Table of density of states at the Fermi level and density, crystals of two elements

The table holds calculated density of states at the Fermi level and density of 7 crystals of two elements. Method: LDA. Program: SIESTA.

| crystal | DOS at the Fermi level (states/eV per atom) | density (g/cm³) |
|---|---|---|
| MnW (Cmmm) | 0.92 | 15.1 |
| MoN (rock salt) | 0.83 | 9.3 |
| ScCd4 (I4/m) | 0.48 | 8.4 |
| VTe2 (P6_3/mmc) | 0.70 | 7.1 |
| GeSn (I-4m2) | 0.43 | 7.0 |
| ZrCl (R-3m) | 0.32 | 5.0 |
| SiSn (P3m1) | 0.20 | 4.6 |

Crystals with a higher density of states at the Fermi level mostly have a higher density as well. Compare VTe2 and ScCd4. For VTe2, the density of states at the Fermi level is 0.70 states/eV per atom, for ScCd4 it is 0.48 states/eV per atom. So the density of states at the Fermi level of VTe2 is higher. But the density of VTe2, 7.1 g/cm³, is lower than that of ScCd4, 8.4 g/cm³. The density of states at the Fermi level is highest for MnW (0.92 states/eV per atom) and lowest for SiSn (0.20 states/eV per atom).

The volumes here come from LDA. They are usually slightly smaller than measured, and the densities slightly higher.